### Calculated electron affinity, surface energy and minimum direct gap of films that contain cadmium

Below are calculated values of electron affinity, surface energy and minimum direct gap for 7 films that contain cadmium. The calculations used AM05 in SIESTA 5.4.2.

```
crystal           crystal structure   film  electron affinity (eV)  surface energy (J/m²)  minimum direct gap (eV)
HgCdTe2(11-20)                 P3m1  9.2 Å                    3.68                   0.19                      1.5
Cd3TeSeS(010)                    Cm  6.5 Å                    3.80                   0.32                      1.7
CdHgTeSe(11-20)                 R3m  4.5 Å                    3.48                   0.20                      1.8
Cd2SeS(11-20)                  P3m1  8.4 Å                    4.11                   0.29                      1.9
ZnCd2SeS2(11-20)               P3m1  6.2 Å                    3.63                   0.45                      2.0
MgCd2HgSe4(010)                  Cm  4.3 Å                    3.70                   0.26                      2.2
Zn3Cd2S5(11-20)                 R3m  5.9 Å                    3.56                   0.44                      2.5
```

Of all entries, Cd2SeS(11-20) shows the largest electron affinity (4.11 eV). The smallest electron affinity belongs to CdHgTeSe(11-20) (3.48 eV). Knowing the electron affinity of a crystal in this table says little about its minimum direct gap. A similar electron affinity does not mean a similar minimum direct gap. HgCdTe2(11-20) has 3.68 eV and 1.5 eV, while MgCd2HgSe4(010) has 3.70 eV and 2.2 eV.